**Computed refractive indices at 589 nm with excitons across crystals of two elements**

This table gathers calculated values of refractive indices at 589 nm with excitons for 10 crystals of two elements. The calculations used HSE06+BSE and were run in VASP 6.6.1. Structural relaxation was done separately, with r2SCAN. Unlike the other columns, the mean atomic mass follows from the composition.

```
crystal    structure  mean atomic mass (u)  refractive index at 589 nm, with excitons
BaO         P6_3/mmc                  76.7                                       2.09
Ta2O5           Pmmn                  63.1                                       2.28
ZnS           P6_3mc                  48.7                                       2.56
ZnS         wurtzite                  48.7                                       2.60
BAs             R-3m                  42.9                                       3.58
GaN        NiAs type                  41.9                                       2.94
ZrO2        fluorite                  41.1                                       2.44
SiC      zinc blende                  20.0                                       2.75
SiO2        P4_12_12                  20.0                                       1.55
BN       zinc blende                  12.4                                       2.24
```

Among these crystals, BAs has the highest refractive index at 589 nm with excitons (3.58) and SiO2 the lowest (1.55). In this table, the mean atomic mass and the refractive index at 589 nm with excitons show no clear relation. On average, the refractive index at 589 nm with excitons is 2.09 for the 4 crystals that contain oxygen and 2.78 for the others.